**Comparing crystals of three elements by elastic constant C13 and Poisson's ratio**

Below are 9 crystals of three elements with their elastic constant C13 and Poisson's ratio, as calculated in the unnamed code with r2SCAN+D4.

```
crystal             C13 (GPa)  Poisson's ratio
Ga2SeS (P-6m2)           8.98            0.241
H4NF (P6_3mc)           26.55            0.427
GaAlSb2 (R3m)           27.73            0.250
InCuSe2 (P6_3/mmc)      42.10            0.421
AlGaS3 (R3c)            57.31            0.302
CsSe2O6 (Fd-3m)         74.69            0.214
ZnCdO2 (P3m1)          104.12            0.409
InCuO2 (P6_3/mmc)      112.29            0.374
LuGaO3 (R-3)           122.94            0.336
```

In terms of Poisson's ratio, CsSe2O6 sits at the low end with 0.214 and H4NF at the high end with 0.427. The Poisson's ratio and the elastic constant C13 show no obvious trend against each other in this set. Looking at the 4 crystals that contain gallium, their Poisson's ratio averages 0.282. The other crystals average 0.369.